The table below holds calculated values of density of states near the Fermi level and maximum atomic spin moment for 19 crystals of space group P-4m2. All of them come from PBE runs in GPAW 26.7.0.

\begin{tabular}{lrr}
\hline
crystal & DOS within 0.2 eV of the Fermi level (states/eV per atom) & max. spin moment of an atom (μB) \\
\hline
Li2VS2 & 0.393 & 2.35 \\
Na2CoNiAs2 & 0.644 & 1.12 \\
TiNbO4 & 0.653 & 0.43 \\
MnFeNi3Pd3 & 0.676 & 3.50 \\
MnFeNi4Pd2 & 0.700 & 3.50 \\
Nb3Ga2Fe3C2 & 0.702 & 2.14 \\
Cr3Ga2Fe3C2 & 0.791 & 1.50 \\
Fe2Co3Pt3 & 0.795 & 2.96 \\
Fe2CuAuSb2 & 0.823 & 2.19 \\
Fe2Ni3Pt3 & 0.830 & 3.06 \\
V3C2F & 0.833 & 0.64 \\
Mn3Zn2Cr3C2 & 0.846 & 2.31 \\
Fe2CuAuP2 & 0.867 & 1.72 \\
Fe3Ni3Pt2 & 0.947 & 2.87 \\
Fe3Co3Pt2 & 0.972 & 2.78 \\
MnCoNi3Pt3 & 1.034 & 3.55 \\
MnCo4Ni3 & 1.084 & 2.94 \\
MnFeCo3Ni3 & 1.108 & 2.75 \\
Co2PCl & 1.189 & 0.69 \\
\hline
\end{tabular}

Li2VS2 shows the lowest density of states near the Fermi level, 0.393 states/eV per atom, and Co2PCl the highest, 1.189 states/eV per atom. Across these crystals, the maximum atomic spin moment does not follow the density of states near the Fermi level in any clear way.